The volume per atom and density of 11 crystals that contain fluorine were determined by PET-OMAD-S calculations in UPET and are presented below. The mean atomic mass is not a computed quantity but follows directly from the chemical formula.

```
crystal    structure  volume per atom (Å³)  mean atomic mass (u)  density (g/cm³)
Li4ClF3        Pm-3m                 10.58                    15             2.36
Na2LiF3        P-3m1                 11.01                    18             2.76
K2SiF6         Fm-3m                 14.74                    24             2.76
TiOF2         P4/mmm                 13.92                    25             3.04
SrCa2F6       I4/mmm                 14.13                    31             3.68
K2BiSbF12       Cmmm                 17.60                    40             3.76
Na2IF         P4/mmm                 25.26                    48             3.15
NaBiF4          R-3m                 15.17                    51             5.62
Cs2PdF6        Fm-3m                 20.10                    54             4.46
Ba2ClF3        Pn-3m                 23.36                    61             4.35
PbF2        P4_12_12                 17.90                    82             7.58
```

The volume per atom ranges from 10.58 Å³ for Li4ClF3 to 25.26 Å³ for Na2IF. With some exceptions, the crystals with a larger volume per atom also show a higher mean atomic mass.

A counterexample is given by Na2IF and PbF2. With a volume per atom of 25.26 Å³, Na2IF exceeds PbF2 (17.90 Å³) in this respect, but its mean atomic mass, 48 u, is lower than the 82 u found for PbF2. Although K2BiSbF12 and PbF2 have nearly the same volume per atom (17.60 Å³ and 17.90 Å³), their mean atomic mass differs clearly, at 40 u and 82 u.